### Results for crystals that contain oxygen, effective electron mass and Young's modulus

Below are effective electron mass and Young's modulus for 6 crystals that contain oxygen. Every value comes from PBE calculations done in the unnamed plane-wave code.

| crystal | structure | electron mass (mₑ) | Young's modulus (GPa) |
|---|---|---|---|
| KLaZr2O6 | P4/mmm | 0.6 | 210.86 |
| KTa2AgO6 | P4/mmm | 0.4 | 232.72 |
| ScBSO2 | Cc | 1.6 | 122.09 |
| InPO4 | Cmmm | 0.2 | 233.74 |
| Ag2ReTcO8 | I-4 | 1.2 | 12.71 |
| PbSO4 | Pmn2_1 | 0.8 | 42.90 |

Set side by side, effective electron mass and Young's modulus mostly run against each other, a larger effective electron mass going with a lower Young's modulus. An exception is ScBSO2 against Ag2ReTcO8. Its effective electron mass is larger (1.6 mₑ against 1.2 mₑ), yet its Young's modulus is higher (122.09 GPa against 12.71 GPa). Of all entries, InPO4 comes out with the highest Young's modulus (233.74 GPa) and Ag2ReTcO8 with the lowest Young's modulus (12.71 GPa). Caveat: calculations of this kind say nothing about whether each of these crystals can be made. Some exist only on paper.